**The mean nearest-neighbour distance, maximum zone-centre phonon frequency without LO shift and minimum optical phonon frequency of crystals that contain sulfur from calculations**

We use VASP 6.6.1 with PBE+D3(BJ) to calculate the mean nearest-neighbour distance, maximum zone-centre phonon frequency without LO shift and minimum optical phonon frequency of 10 crystals that contain sulfur. The table shows the results.

```
crystal   structure  mean nearest-neighbour distance (Å)  max. phonon at Γ, no LO shift (cm⁻¹)  min. optical phonon at Γ (cm⁻¹)
Sb4Te3S3       C2/m                                2.770                                245.61                           −31.75
TiTeS        P6_3mc                                2.536                                369.81                            23.14
GaIn3S4        P3m1                                2.489                                308.82                            23.28
GaAgSeS        Amm2                                2.468                                291.96                            49.82
TaS2      CdI2 type                                2.466                                376.63                           226.24
TiPtS4         P3m1                                2.403                                359.59                            31.49
WMo3S8           Cm                                2.399                                467.23                            35.56
GaS             R3m                                2.341                                359.37                            71.57
SiGeS4        P-4m2                                2.199                                615.32                            42.59
LiBS2           R3m                                1.955                                935.63                           129.26
```

Of all the crystals here, Sb4Te3S3 shows the largest mean nearest-neighbour distance, at 2.770 Å, while LiBS2 shows the smallest mean nearest-neighbour distance, at 1.955 Å. The maximum zone-centre phonon frequency without LO shift and the mean nearest-neighbour distance mostly move in opposite directions: a higher maximum zone-centre phonon frequency without LO shift usually comes with a smaller mean nearest-neighbour distance. The trend breaks for TaS2 and GaS. Although the maximum zone-centre phonon frequency without LO shift of TaS2 is higher (376.63 cm⁻¹, compared with 359.37 cm⁻¹ for GaS), the mean nearest-neighbour distance of TaS2 is larger (2.466 Å, compared with 2.341 Å). In this table, a negative frequency stands for an imaginary one. An imaginary frequency shows that the structure is not stable in this form.